Computed minimum direct gaps of crystals that contain yttrium

We consider 15 crystals that contain yttrium. Their minimum direct gaps were computed in SIESTA 5.4.2 at the PBE level and are listed below. The crystal structures had been relaxed beforehand with PBEsol. The mean atomic mass is not a result of the calculations. It follows directly from the formula.

```
crystal	minimum direct gap (eV)	mean atomic mass (u)
Y2ZrHfO7 (Cm)	4.667	50.9
Y2O3 (C2/m)	4.249	45.2
La3YO6 (Cm)	3.991	60.2
LaYGa2O6 (R32)	3.881	46.3
LuY3Si6N8O6 (Cm)	3.464	34.1
Y3AlSi6N8O6 (Cm)	2.933	27.9
YNbSi2O8 (I-4)	2.731	30.5
YScInN3 (P3m1)	2.042	48.5
YAl2InN4 (R3m)	1.909	39.2
YSc2Ga3N6 (P3m1)	1.347	39.3
YGaInN3 (C2/m)	0.895	52.6
YGa2In3N6 (P3m1)	0.867	54.7
YSc3Ga2N6 (P3m1)	0.852	37.3
YInN2 (C2/m)	0.627	57.9
Y3GaN4 (Cmmm)	0.570	49.1
```

Among these crystals, the minimum direct gap of Y2ZrHfO7 is largest, namely 4.667 eV. That of Y3GaN4 is smallest, namely 0.570 eV. Here the mean atomic mass does not follow the minimum direct gap in any clear way. The crystals YGa2In3N6 and YSc3Ga2N6 have almost equal minimum direct gap (0.867 eV and 0.852 eV). Yet their mean atomic mass is clearly different (54.7 u and 37.3 u).